Maximum gap near the Fermi level, substitution energy and distance to the site's neighbours of germanium-doped crystals that contain phosphorus

The table below holds 10 germanium-doped crystals that contain phosphorus. Its columns give the maximum gap near the Fermi level, substitution energy and distance to the site's neighbours. The values come from calculations with PBEsol in VASP.

| crystal | crystal structure | defect | max. gap near the Fermi level (eV) | substitution energy (eV) | mean distance to neighbours (Å) |
|---|---|---|---|---|---|
| MoPO5 | P4/n | Ge-doped, cell of 28 atoms | 2.36 | 2.25 | 1.74 |
| AlInP2 | R3m | Ge-doped, cell of 28 atoms | 1.26 | 1.88 | 2.49 |
| AlIn4P5 | I-4 | Ge-doped, cell of 30 atoms | 0.90 | 1.61 | 2.58 |
| Ga5InP6 | P3m1 | Ge-doped, cell of 36 atoms | 0.62 | 1.39 | 2.40 |
| GaP | R-3m | Ge-doped, +0.75% biaxial strain in the (0001) plane, cell of 28 atoms | 0.59 | 1.11 | 2.40 |
| Al7Sb3As2P2 | R3m | Ge-doped, cell of 42 atoms | 0.59 | 1.52 | 2.46 |
| GaIn2P3 | I-4m2 | Ge-doped, −1% biaxial strain in the (001) plane, cell of 30 atoms | 0.55 | 1.46 | 2.42 |
| CaZn2P2 | P-3m1 | Ge-doped, cell of 30 atoms | 0.48 | 1.54 | 2.47 |
| Al2SbP | P-4m2 | Ge-doped, cell of 32 atoms | 0.30 | 0.71 | 2.44 |
| GaInP2 | Pm | Ge-doped, cell of 24 atoms | 0.22 | 1.40 | 2.49 |

A larger maximum gap near the Fermi level usually means a higher substitution energy in this table. The link is a tendency, not an exact one. Compare Ge-doped Ga5InP6 with Ge-doped CaZn2P2. The maximum gap near the Fermi level of Ge-doped Ga5InP6 is larger, 0.62 eV against 0.48 eV. But the substitution energy of Ge-doped Ga5InP6 is lower, 1.39 eV against 1.54 eV. The maximum gap near the Fermi level is largest for Ge-doped MoPO5 (2.36 eV). It is smallest for Ge-doped GaInP2 (0.22 eV).

Each defect is neutral. The reference for its energy is exchange of atoms with the pure elements.